## Calculated longitudinal speed of sound, electron mean free path at 300 K, elastic constant C11 and minimum optical phonon frequency of crystals that contain aluminium

The table below covers 11 crystals that contain aluminium. For each one it gives the longitudinal speed of sound, electron mean free path at 300 K, elastic constant C11 and minimum optical phonon frequency as I computed them with PBEsol in the unnamed plane-wave code.

```
crystal	structure	longitudinal speed of sound (km/s)	electron mean free path at 300 K (nm)	C11 (GPa)	min. optical phonon at Γ (cm⁻¹)
Al3AuRu2	P4/mmm	5.8	27	323.70	77
ScAl3	Cu3Au type	7.8	22	185.20	241
Al2CuRh3	P4/mmm	6.2	15	314.86	116
Ta2Al3Ni	P6_3/mmc	6.0	15	340.35	113
TiAlAg	I4mm	5.7	11	196.11	134
TiAl5Rh	P4/mmm	7.1	10	224.41	164
HfTa3Al2C2	P3m1	5.6	9	352.19	62
HfTaAl4	F-43m	5.8	9	283.11	107
Al4CuRh	I422	5.9	7	165.30	143
Ti3VAl2N2	P3m1	8.6	6	335.26	106
TiAl2W5	P-4m2	5.5	4	488.43	106
```

I get the highest elastic constant C11 for TiAl2W5, 488.43 GPa, and the lowest elastic constant C11 for Al4CuRh, 165.30 GPa. I see a tendency for a higher minimum optical phonon frequency to come with a lower elastic constant C11, with a few entries that don't follow it. One case that doesn't fit is Ta2Al3Ni compared with Al3AuRu2. The minimum optical phonon frequency of Ta2Al3Ni is 113 cm⁻¹ and that of Al3AuRu2 is 77 cm⁻¹, but the elastic constant C11 of Ta2Al3Ni (340.35 GPa) is higher than the 323.70 GPa of Al3AuRu2. I find almost equal minimum optical phonon frequency values for HfTaAl4 and TiAl2W5, 107 cm⁻¹ and 106 cm⁻¹, but a clear gap in the elastic constant C11, 283.11 GPa against 488.43 GPa.